Listed are 14 crystals of three elements together with their Poisson's ratio and longitudinal speed of sound. The numbers come from calculations with MACE-MPA-0, run in MACE. Keep in mind that the mean atomic mass is simply worked out from the formula and is not an output of the calculations.

| crystal | Poisson's ratio | mean atomic mass (u) | longitudinal speed of sound (km/s) |
|---|---|---|---|
| Hg3SeS2 (Cm) | 0.3628 | 124.1 | 2.9 |
| Cs3AgGe4 (Pmmn) | 0.2905 | 99.6 | 2.5 |
| SrLaGa8 (C2/m) | 0.2989 | 78.4 | 3.6 |
| Y3GaO (Pm-3m) | 0.2664 | 70.5 | 5.0 |
| TaAlCo6 (P-6m2) | 0.3508 | 70.2 | 5.4 |
| MgZnSe2 (Pmc2_1) | 0.3246 | 61.9 | 4.3 |
| Y2PN (P4/mmm) | 0.2267 | 55.7 | 6.5 |
| MnSnS3 (R3) | 0.2972 | 54.0 | 4.3 |
| Sn2Sb2O7 (P2_1/c) | 0.3228 | 53.9 | 3.4 |
| V6NiCu (Pm-3) | 0.3158 | 53.5 | 5.5 |
| Nb4CN3 (Fmm2) | 0.3289 | 53.2 | 8.3 |
| WSeO6 (Fm-3m) | 0.2326 | 44.9 | 7.5 |
| ScGa5N6 (R3) | 0.2627 | 39.8 | 6.9 |
| VSiC2 (P3m1) | 0.3118 | 25.8 | 8.3 |

The Poisson's ratio does not appear to depend in any clear way on the mean atomic mass for these crystals. With a mean atomic mass of 70.5 u, Y3GaO is close to TaAlCo6 at 70.2 u. Their Poisson's ratios are not close, though, at 0.2664 and 0.3508.